**Films with (110) faces that contain germanium compared by ionisation energy, minimum direct gap and electron affinity**

The ionisation energy, minimum direct gap and electron affinity of 11 films with (110) faces that contain germanium were calculated with r2SCAN in VASP 6.6.1 and are gathered in the table that follows. All structures were first relaxed with PBEsol, and the properties were then calculated on those geometries.

| crystal | crystal structure | film | ionisation energy (eV) | minimum direct gap (eV) | electron affinity (eV) |
|---|---|---|---|---|---|
| MgGeAs2(110) | I-42d | 6.3 Å | 5.3 | 0.611 | 4.716 |
| GeS2(110) | I-42d | 13.8 Å | 6.9 | 2.325 | 4.595 |
| CdGeAs2(110) | I-42d | 8.4 Å | 5.2 | 0.981 | 4.443 |
| Ge2N2O(110) | Cmc2_1 | 19.7 Å | 6.9 | 2.662 | 4.330 |
| GeSe2(110) | I-42d | 6.1 Å | 5.9 | 1.657 | 4.301 |
| ZrGeTe4(110) | Cmc2_1 | 7.7 Å | 4.9 | 0.749 | 4.180 |
| ZrPtGe(110) | half-Heusler | 4.3 Å | 4.0 | 0.325 | 3.818 |
| SiGe7(110) | C2/m | 13.0 Å, H-capped | 4.6 | 0.850 | 3.722 |
| GeSn(110) | zinc blende | 8.6 Å, H-capped | 4.6 | 1.138 | 3.619 |
| GeSnTe2(110) | P4/mmm | 6.1 Å | 3.9 | 0.476 | 3.567 |
| SiGe(110) | zinc blende | 5.9 Å, H-capped | 4.9 | 1.782 | 3.091 |

There is a broad tendency for the electron affinity to follow the ionisation energy, so that a higher ionisation energy mostly comes with a larger electron affinity. Among the crystals that break the pattern are SiGe(110) and ZrPtGe(110), where a higher ionisation energy for SiGe(110) (4.9 eV against 4.0 eV) goes with a smaller electron affinity (3.091 eV against 3.818 eV). The electron affinity ranges from 3.091 eV for SiGe(110) to 4.716 eV for MgGeAs2(110).